Point defects in crystals that contain arsenic: distance to the site's neighbours and change in volume per atom

Below are the distance to the site's neighbours and change in volume per atom of 6 point defects in crystals that contain arsenic. All values were calculated at the r2SCAN+D3(BJ) level with GPAW.

| crystal | crystal structure | defect | mean distance to neighbours (Å) | change in volume (%) |
|---|---|---|---|---|
| WAsI | Pm | 25% Nb | 2.843 | 2.87 |
| Ga7As2P5 | R3m | Ge-doped, cell of 42 atoms | 2.404 | 0.55 |
| AlIn2AsP2 | P3m1 | S-doped, cell of 24 atoms | 2.562 | 0.60 |
| Ga2AsP | P-4m2 | 25% Ge | 2.431 | 0.84 |
| Al2GaAs3 | P3m1 | Sb-doped, cell of 24 atoms | 2.577 | 1.99 |
| As | R-3m | 12.5% Pb, +2.4% biaxial strain in the (0001) plane | 2.792 | 8.93 |

On the whole, the distance to the site's neighbours follows the change in volume per atom: where the change in volume per atom is larger, the distance to the site's neighbours is usually larger too. An exception is Ga2AsP with 25% Ge: its change in volume per atom (0.84 %) is larger than that of S-doped AlIn2AsP2 (0.60 %), yet its distance to the site's neighbours (2.431 Å) is smaller than that of S-doped AlIn2AsP2 (2.562 Å). Ge-doped Ga7As2P5 shows the smallest distance to the site's neighbours (2.404 Å), and WAsI with 25% Nb the largest (2.843 Å).